**Results for crystals that contain barium: volume per atom and density**

For 9 crystals that contain barium, the table lists volume per atom and density. These are calculated values, obtained with CHGNet 0.3.0 in the chgnet package. Unlike the other values, the mean atomic mass does not depend on the calculations, only on the formula.

| crystal | structure | mean atomic mass (u) | volume per atom (Å³) | density (g/cm³) |
|---|---|---|---|---|
| BaRuO3 | cubic perovskite | 57.28 | 13.4 | 7.11 |
| BaSrMgO3 | Imm2 | 49.54 | 16.9 | 4.87 |
| BaPt5 | P6/mmm | 185.46 | 20.2 | 15.23 |
| BaPbO3 | cubic perovskite | 78.51 | 16.6 | 7.83 |
| Ba2TeSe | P4/nmm | 120.31 | 41.2 | 4.84 |
| Ba3WO6 | R-3 | 69.18 | 19.3 | 5.96 |
| BaNaHfBiO6 | F-43m | 64.38 | 14.8 | 7.21 |
| BaSrFeBiO6 | F-43m | 58.58 | 14.3 | 6.79 |
| BaTiO3 | cubic perovskite | 46.64 | 13.2 | 5.89 |

The volume per atom is largest for Ba2TeSe, at 41.2 Å³, and smallest for BaTiO3, at 13.2 Å³. In most cases a larger volume per atom goes with a higher mean atomic mass, although there are exceptions. BaSrMgO3 has a larger volume per atom than BaNaHfBiO6 (16.9 Å³ against 14.8 Å³), but its mean atomic mass, 49.54 u, is lower than that of BaNaHfBiO6, 64.38 u.